Calculated electron affinity, ionisation energy and band gap across films with (001) faces

We run GPAW with PBE0@PBE on 10 films with (001) faces and report their calculated electron affinity, ionisation energy and band gap in the table. The crystal structures stem from an earlier r2SCAN relaxation.

| crystal | crystal structure | film | electron affinity (eV) | ionisation energy (eV) | band gap (eV) |
|---|---|---|---|---|---|
| YNbO4(001) | P2/c | 5.3 Å | 2.040 | 8.83 | 6.8 |
| Li4HN(001) | I4_1/a | 9.8 Å | 1.039 | 3.59 | 2.6 |
| KSbS2(001) | C2/c | 11.7 Å | 2.707 | 5.53 | 2.8 |
| HfSnO4(001) | P2_1/c | 5.3 Å | 3.516 | 8.51 | 5.0 |
| SiO2(001) | C2/c | 13.7 Å | 3.699 | 8.50 | 4.8 |
| Hf2N2O(001) | C2/c | 7.2 Å | 3.152 | 8.14 | 5.0 |
| LaLuO3(001) | P2_1/m | 13.3 Å | 0.751 | 5.67 | 4.9 |
| NaIO4(001) | I4_1/a | 14.7 Å | 4.943 | 9.96 | 5.0 |
| KHgS(001) | C2/m | 7.1 Å | 1.435 | 3.89 | 2.5 |
| MgO(001) | rock salt | 6.3 Å | 1.116 | 6.88 | 5.8 |

At 4.943 eV, the electron affinity of NaIO4(001) exceeds that of every other crystal here, and at 0.751 eV, the electron affinity of LaLuO3(001) falls below all the rest. Where the ionisation energy is higher, the electron affinity is usually larger too. An exception is YNbO4(001), whose ionisation energy of 8.83 eV is higher than that of SiO2(001) (8.50 eV), while its electron affinity, 2.040 eV, is smaller than that of SiO2(001), 3.699 eV.